Volume per atom, density and formation energy of crystals that contain zirconium

The table lists the volume per atom, density and formation energy of 9 crystals that contain zirconium, calculated with PET-OMat-S in UPET 0.3.1. We take the mean atomic mass from the chemical formula. No calculation is needed for it.

<table>
<tr><th>crystal</th><th>volume per atom (Å³)</th><th>mean atomic mass (u)</th><th>density (g/cm³)</th><th>formation energy (eV/atom)</th></tr>
<tr><td>Zr2VN3 (P-3m1)</td><td>11.071</td><td>45.9</td><td>6.88</td><td>−1.504</td></tr>
<tr><td>ZrSi3Ge4 (P3m1)</td><td>23.595</td><td>58.2</td><td>4.10</td><td>0.140</td></tr>
<tr><td>ZrRuP (Pnma)</td><td>15.387</td><td>74.4</td><td>8.03</td><td>−1.136</td></tr>
<tr><td>ZrHf2CN2 (C2)</td><td>12.135</td><td>81.4</td><td>11.13</td><td>−1.584</td></tr>
<tr><td>ZrTaNbGa9 (Cm)</td><td>16.551</td><td>82.7</td><td>8.30</td><td>−0.302</td></tr>
<tr><td>Zr3Hf3C2N2 (R3)</td><td>14.676</td><td>86.1</td><td>9.74</td><td>−1.099</td></tr>
<tr><td>ZrHf2IrSi4 (Pm)</td><td>16.410</td><td>94.1</td><td>9.52</td><td>−0.653</td></tr>
<tr><td>ZrPtGe2 (Pmn2_1)</td><td>18.093</td><td>107.9</td><td>9.90</td><td>−0.573</td></tr>
<tr><td>ZrMnInAu (P4mm)</td><td>19.317</td><td>114.5</td><td>9.84</td><td>−0.203</td></tr>
</table>

When we move to crystals whose mean atomic mass is higher, the density mostly becomes higher too. ZrHf2IrSi4 runs against this tendency: its mean atomic mass is higher than that of ZrHf2CN2 (94.1 u against 81.4 u), yet its density is lower (9.52 g/cm³ against 11.13 g/cm³). More room per atom explains the lower density of ZrHf2IrSi4: each atom occupies 16.410 Å³, against 12.135 Å³ in ZrHf2CN2. This difference exceeds the effect of its heavier atoms. A similar mean atomic mass, 81.4 u for ZrHf2CN2 and 82.7 u for ZrTaNbGa9, does not bring a similar density. The values are 11.13 g/cm³ and 8.30 g/cm³.